Listed here are 11 crystals of four elements with their band gaps, calculated at the PBE+D3 level using ABINIT. All structures had first been relaxed using PBE. The column of mean atomic masses is derived from the formulas alone.

```
crystal,structure,mean atomic mass (u),band gap (eV)
AlGaIn2Sb4,Pm,102,0.000
CaCdHg6S8,P-42m,101,0.224
Ag2SnPbSe4,I-4,107,0.497
Zn3Cd3Se2S4,P3m1,68,0.672
Cs2Sn2Br3Cl3,P-4m2,85,0.809
Rb2InAgCl6,Fm-3m,61,0.970
Cs2InAgCl6,Fm-3m,70,1.021
AlGaIn2P4,Pm,56,1.059
Zn2GeSnO6,R3,42,1.609
AlGaIn2O6,P-6m2,42,1.646
CsRbMg2Cl6,P-6m2,48,4.994
```

Of the crystals in the table, CsRbMg2Cl6 has the largest band gap (4.994 eV) and AlGaIn2Sb4 the smallest (0.000 eV). Crystals with a larger band gap mostly have a lower mean atomic mass. The tendency does not hold for CsRbMg2Cl6 and Zn2GeSnO6. The band gap is 4.994 eV for CsRbMg2Cl6 and 1.609 eV for Zn2GeSnO6, so it is larger for CsRbMg2Cl6, whereas the mean atomic mass of CsRbMg2Cl6 (48 u) is higher than that of Zn2GeSnO6 (42 u). The mean band gap is 2.275 eV for the 3 crystals that contain caesium and 0.835 eV for the others.